For 8 crystals of space group P-3m1 we calculated the minimum direct gaps with r2SCAN in VASP 6.6.1, and the table collects the results. These calculations use structures that were relaxed with a different method, PBEsol. The mean atomic mass is just the formula's atomic masses averaged, so it is not an output of the calculations.

```
crystal,minimum direct gap (eV),mean atomic mass (u)
Ba3ZrHf2O9,4.207,67
Ba3HfSn2O9,3.548,65
LuSc2N3,1.192,51
ScInN2,1.568,47
Sc2GaN3,2.415,34
LaScAl2O6,4.444,33
YScAl2O6,4.980,28
ScAlN2,1.770,25
```

Knowing the mean atomic mass of a crystal here doesn't let you guess its minimum direct gap. There is no clear pattern between them. If you scan the minimum direct gap column, the top value belongs to YScAl2O6 with 4.980 eV and the bottom value to LuSc2N3 with 1.192 eV.